# Point defects in crystals that contain tungsten: density of states near the Fermi level, defect formation energy and outward shift of the neighbours

What this table holds is the density of states near the Fermi level, defect formation energy and outward shift of the neighbours of 16 point defects in crystals that contain tungsten. None of it is measured: every value comes from PBEsol calculations run in the unnamed plane-wave code.

| crystal | crystal structure | defect | DOS within 0.4 eV of the Fermi level (states/eV per atom) | defect formation energy (eV) | mean outward shift of neighbours (Å) |
|---|---|---|---|---|---|
| WMo2C3 | P-6m2 | Mo vacancy, cell of 23 atoms | 0.283 | 6.382 | 0.09 |
| TaNbW2 | P2/m | Nb vacancy, cell of 31 atoms | 0.700 | 3.888 | −0.08 |
| WMo | C2/m | Mo vacancy (next to 4 Mo and 4 W), cell of 23 atoms | 0.581 | 3.357 | −0.01 |
| WMoC | P2_12_12 | W vacancy, cell of 23 atoms | 0.498 | 2.556 | −0.07 |
| Al10WMo | P312 | Al vacancy (site 2 of 5), cell of 35 atoms | 0.279 | 2.075 | −0.04 |
| WMoN2 | P3m1 | Mo vacancy, cell of 35 atoms | 0.548 | 1.957 | 0.05 |
| WSiGe | Cm | Ge vacancy (next to 2 Ge, 3 Si and 5 W), cell of 35 atoms | 0.305 | 1.868 | −0.06 |
| W4Si5Ge3 | Cm | Ge vacancy (site 1 of 3), cell of 35 atoms | 0.288 | 1.819 | −0.06 |
| Ta4Ru3W | I4/mmm | W vacancy, cell of 31 atoms | 0.813 | 1.817 | −0.07 |
| TaWN2 | P-6m2 | N vacancy, cell of 35 atoms | 0.311 | 1.728 | −0.01 |
| TiWSi3C5 | P3m1 | C vacancy (next to 3 Si and 1 W), cell of 39 atoms | 0.276 | 1.330 | −0.12 |
| Ta2NbAl12W | Pmmm | W-on-Ta antisite, cell of 32 atoms | 0.295 | 0.902 | −0.01 |
| Ti3W3Sb2 | R32 | Ti-on-Sb antisite, cell of 32 atoms | 0.683 | 0.676 | −0.04 |
| W2Mo | CdI2 type | W-on-Mo antisite, cell of 27 atoms | 0.516 | 0.007 | 0.00 |
| Ta3W2 | Fmmm | Ta-on-W antisite, cell of 35 atoms | 0.882 | −0.095 | 0.01 |
| TaW7N8 | Pm | W vacancy (site 1 of 7), cell of 31 atoms | 0.380 | −2.014 | 0.06 |

Of all the crystals here, the density of states near the Fermi level is highest for the Ta-on-W antisite in Ta3W2 (0.882 states/eV per atom) and lowest for the C vacancy in TiWSi3C5 (0.276 states/eV per atom). As far as this table goes, the defect formation energy and the density of states near the Fermi level have no clear connection. The mean density of states near the Fermi level is 0.290 states/eV per atom for the 3 crystals that contain silicon and 0.521 states/eV per atom for all the rest. The defect formation energy of the Ge vacancy in W4Si5Ge3 is 1.819 eV and that of the W vacancy in Ta4Ru3W is 1.817 eV, about the same. Their densities of states near the Fermi level, though, come out quite different: 0.288 states/eV per atom and 0.813 states/eV per atom.